## Electron affinity and band gap computed for a set of films with (10-10) faces

Each of the 7 films with (10-10) faces in the table was calculated with HSEsol in VASP 6.6.1, and the table gives the resulting electron affinity and band gap. The crystal structures used here had been relaxed beforehand with r2SCAN.

| crystal | crystal structure | film | electron affinity (eV) | band gap (eV) |
|---|---|---|---|---|
| Na3P(10-10) | P6_3/mmc | 4.3 Å | 2.0 | 0.491 |
| BN(10-10) | wurtzite | 8.8 Å | 2.1 | 5.129 |
| KSnAs(10-10) | P6_3mc | 3.6 Å | 3.5 | 1.108 |
| MgZnSe2(10-10) | R-3m | 4.4 Å | 4.1 | 0.889 |
| InN(10-10) | wurtzite | 6.2 Å | 4.5 | 1.337 |
| LiGaPb2O6(10-10) | P-31m | 9.3 Å | 5.8 | 1.695 |
| Sn3N4(10-10) | P6_3/m | 7.6 Å | 6.1 | 0.444 |

The electron affinity ranges from 2.0 eV for Na3P(10-10) to 6.1 eV for Sn3N4(10-10). Knowing the electron affinity of a crystal in this set says little about its band gap.